Calculated shortest interatomic distance and volume per atom for crystals that contain gold

Below are calculated values of the shortest interatomic distance and volume per atom for 12 crystals that contain gold, obtained with PBEsol in the unnamed code. Unlike the other columns, the mean atomic mass comes straight from the chemical formula and was not calculated.

```
crystal              shortest distance (Å)  volume per atom (Å³)  mean atomic mass (u)
SnAu (NiAs type)                      2.78                  22.6                   158
In2Au (cubic Laves)                   2.93                  23.8                   142
ScAu (CsCl type)                      2.91                  18.9                   121
MnAu2 (I4/mmm)                        2.74                  16.0                   150
BiAu2 (cubic Laves)                   2.81                  20.9                   201
RbAu5 (P6/mmm)                        2.77                  21.3                   178
PbAu2 (cubic Laves)                   2.81                  21.0                   200
Cs3AuS (Pm-3m)                        3.27                  56.0                   126
Sn4Au (Ccce)                          2.86                  24.9                   134
CuAu3 (Cu3Au type)                    2.81                  15.7                   164
Cu3Au (Cu3Au type)                    2.63                  12.8                    97
AlAu (CsCl type)                      2.75                  16.1                   112
```

There is a general tendency for the shortest interatomic distance to be larger where the volume per atom is larger. SnAu and ScAu go against this tendency: with a volume per atom of 22.6 Å³, SnAu exceeds ScAu (18.9 Å³) in this respect, yet its shortest interatomic distance, 2.78 Å, is smaller than that of ScAu, 2.91 Å. Of all the crystals listed, Cs3AuS has the largest shortest interatomic distance (3.27 Å) and Cu3Au the smallest (2.63 Å).